**Tabulated mean nearest-neighbour distance, formation energy, lattice parameter c and band gap of crystals of space group P4_2/nmc that contain oxygen**

The table below lists the mean nearest-neighbour distance, formation energy, lattice parameter c and band gap of 7 crystals of space group P4_2/nmc that contain oxygen, calculated with PBEsol in Quantum ESPRESSO.

| crystal | mean nearest-neighbour distance (Å) | formation energy (eV/atom) | c (Å) | band gap (eV) |
|---|---|---|---|---|
| NaClO4 | 1.6390 | -0.64 | 6.1680 | 5.12 |
| LiClO4 | 1.5611 | -0.63 | 5.1266 | 5.61 |
| RbClO4 | 1.7294 | -0.77 | 7.3441 | 5.60 |
| KClO4 | 1.7024 | -0.76 | 6.9964 | 5.58 |
| HfO2 | 2.0669 | -3.59 | 5.1450 | 4.65 |
| CsClO4 | 1.7595 | -0.80 | 7.7305 | 5.71 |
| ZrO2 | 2.0738 | -3.53 | 5.1782 | 4.00 |

Among these crystals, LiClO4 has the highest formation energy, at -0.63 eV/atom, and HfO2 the lowest, at -3.59 eV/atom. In general, a larger mean nearest-neighbour distance goes with a lower formation energy, although the trend is not strict. The comparison of ZrO2 with HfO2 departs from the trend: the mean nearest-neighbour distance is 2.0738 Å for ZrO2 and 2.0669 Å for HfO2, but the formation energy is -3.53 eV/atom and -3.59 eV/atom, so ZrO2 has the higher value.